### Point defects in crystals that contain sulfur: change in volume per atom, distance to the site's neighbours and maximum gap near the Fermi level

The table below lists the change in volume per atom, distance to the site's neighbours and maximum gap near the Fermi level of 10 point defects in crystals that contain sulfur, calculated with r2SCAN+D3(BJ) in GPAW 26.7.0.

```
crystal    crystal structure                                           defect  change in volume (%)  mean distance to neighbours (Å)  max. gap near the Fermi level (eV)
HfSnS4                 P-3m1                       Ti-doped, cell of 24 atoms                 −1.79                           2.4642                                1.01
Sn2Se3S                   Pc                                         12.5% Sb                 −0.04                           2.7138                                0.44
BPS4                    I222  25% Ge, +2.4% biaxial strain in the (001) plane                  0.34                           2.2119                                2.27
In2SeS                 P-6m2                                           25% Cd                  0.41                           2.5367                                0.78
WS2                 P6_3/mmc                       Ir-doped, cell of 24 atoms                  0.61                           2.4417                                0.21
TiZnAs2S8                 C2                                          12.5% P                  1.17                           2.2147                                0.24
Mo2Se3S                 P3m1                       Br-doped, cell of 24 atoms                  1.69                           2.6418                                0.60
GaInS2                P6_3mc                                         12.5% Pb                  2.78                           2.7351                                0.50
SnSeS                 P2_1/m                        I-doped, cell of 24 atoms                  3.69                           3.0424                                0.97
BeS2                    Cccm  25% Lu, +4.5% biaxial strain in the (001) plane                 10.36                           2.4944                                0.99
```

Of the crystals in the table, BPS4 with 25% Ge has the largest maximum gap near the Fermi level (2.27 eV) and Ir-doped WS2 the smallest (0.21 eV). Comparing the distance to the site's neighbours with the maximum gap near the Fermi level across the table reveals no clear pattern. For BPS4 with 25% Ge and TiZnAs2S8 with 12.5% P the distance to the site's neighbours is 2.2119 Å and 2.2147 Å, nearly equal, whereas the maximum gap near the Fermi level is clearly different, 2.27 eV and 0.24 eV.